Calculations with SCAN in VASP have now been completed for 12 crystals of space group Cmmm, and the table presents the resulting volume per atom and formation energy. Unlike the other columns, the mean atomic mass was not calculated but derived from the formula.

```json
[
  {"crystal": "Sr4MgZnN4", "volume per atom (Å³)": 19.506, "formation energy (eV/atom)": -0.712, "mean atomic mass (u)": 50},
  {"crystal": "SiGeO4", "volume per atom (Å³)": 8.529, "formation energy (eV/atom)": -2.392, "mean atomic mass (u)": 27},
  {"crystal": "GePbO4", "volume per atom (Å³)": 11.610, "formation energy (eV/atom)": -1.297, "mean atomic mass (u)": 57},
  {"crystal": "ZrHfSe4", "volume per atom (Å³)": 26.091, "formation energy (eV/atom)": -1.359, "mean atomic mass (u)": 98},
  {"crystal": "Sc2AlInN4", "volume per atom (Å³)": 10.952, "formation energy (eV/atom)": -1.349, "mean atomic mass (u)": 36},
  {"crystal": "ZrTaCo4Si4", "volume per atom (Å³)": 12.690, "formation energy (eV/atom)": -0.619, "mean atomic mass (u)": 62},
  {"crystal": "GeSnO4", "volume per atom (Å³)": 10.691, "formation energy (eV/atom)": -1.826, "mean atomic mass (u)": 43},
  {"crystal": "TaAg", "volume per atom (Å³)": 17.135, "formation energy (eV/atom)": 0.347, "mean atomic mass (u)": 144},
  {"crystal": "SnSiO4", "volume per atom (Å³)": 9.829, "formation energy (eV/atom)": -2.309, "mean atomic mass (u)": 35},
  {"crystal": "NbAg", "volume per atom (Å³)": 17.427, "formation energy (eV/atom)": 0.247, "mean atomic mass (u)": 100},
  {"crystal": "FeCo3", "volume per atom (Å³)": 10.957, "formation energy (eV/atom)": -0.069, "mean atomic mass (u)": 58},
  {"crystal": "Sc3InN4", "volume per atom (Å³)": 11.707, "formation energy (eV/atom)": -1.620, "mean atomic mass (u)": 38}
]
```

Where the mean atomic mass is higher, the formation energy is usually higher too. ZrHfSe4 and Sr4MgZnN4 form an exception: the higher mean atomic mass belongs to ZrHfSe4 (98 u, compared with 50 u), whereas its formation energy (−1.359 eV/atom) is lower than that of Sr4MgZnN4 (−0.712 eV/atom). An almost identical mean atomic mass, 57 u for GePbO4 and 58 u for FeCo3, does not lead to a similar formation energy. The values are −1.297 eV/atom and −0.069 eV/atom. For the 4 entries that contain oxygen, the mean formation energy amounts to −1.956 eV/atom, as against −0.642 eV/atom for the remainder. These calculations leave open whether all of the crystals can actually be made, and some of them have so far existed only on paper.